For each of 10 crystals of two elements, the table shows the volume per atom and band gap. These are calculated values (PBEsol+D3(BJ), the unnamed code). As a rule, PBEsol+D3(BJ) underestimates band gaps relative to measurement.

```
crystal	structure	volume per atom (Å³)	band gap (eV)
PbS	R3m	24.70	0.21
In3Se	Cu3Au type	24.14	0.00
InSb3	Fm-3m	24.56	0.00
Li2S	antifluorite	14.23	3.15
NbC	rock salt	10.77	0.00
GaP	zinc blende	19.58	1.44
InSe	C2/m	23.86	0.12
ZrS	rock salt	16.68	0.00
BN	zinc blende	5.80	4.31
MgSe	zinc blende	25.31	2.66
```

In this set, the volume per atom and the band gap seem to vary independently of each other. The mean band gap is 0.04 eV among the 3 crystals that contain indium and 1.68 eV among the others.